## Computed maximum shift of a host atom and outward shift of the neighbours across phosphorus vacancies

For 11 phosphorus vacancies, the table gives the maximum shift of a host atom and outward shift of the neighbours. These are calculated values, obtained with PBEsol in Quantum ESPRESSO 7.5.

| crystal | crystal structure | defect | max. shift of a host atom (Å) | mean outward shift of neighbours (Å) |
|---|---|---|---|---|
| AlGaInP3 | Imm2 | P vacancy (next to 2 Al and 2 Ga), cell of 29 atoms | 0.234 | -0.20 |
| Ag3PO4 | P-43n | P vacancy, cell of 31 atoms | 0.411 | 0.41 |
| In4AsP3 | Amm2 | P vacancy (site 1 of 2), cell of 31 atoms | 0.737 | -0.18 |
| ZrP | rock salt | P vacancy, cell of 31 atoms | 0.121 | 0.12 |
| Al2AsP | R3m | P vacancy, +1.2% biaxial strain in the (0001) plane, cell of 27 atoms | 0.581 | -0.16 |
| ScInPN | R3m | P vacancy, cell of 27 atoms | 0.405 | -0.22 |
| Zr6P2O | C2/m | P vacancy, cell of 26 atoms | 0.152 | -0.01 |
| InP | wurtzite | P vacancy, cell of 35 atoms | 0.322 | -0.25 |
| B3PN2 | P3m1 | P vacancy, cell of 23 atoms | 0.235 | -0.11 |
| Ga5InP6 | Pmm2 | P vacancy (site 1 of 4), cell of 23 atoms | 0.334 | -0.17 |
| Al3Ga2P5 | Cm | P vacancy (site 4 of 5), cell of 29 atoms | 0.342 | -0.22 |

The maximum shift of a host atom spans a range from 0.121 Å for the P vacancy in ZrP up to 0.737 Å for the P vacancy in In4AsP3, which mark the smallest and largest values in the set. The outward shift of the neighbours does not appear to depend in any clear way on the maximum shift of a host atom for these crystals. The P vacancy in Ag3PO4 and the P vacancy in ScInPN have nearly the same maximum shift of a host atom (0.411 Å and 0.405 Å), but their outward shifts of the neighbours differ clearly: 0.41 Å against -0.22 Å.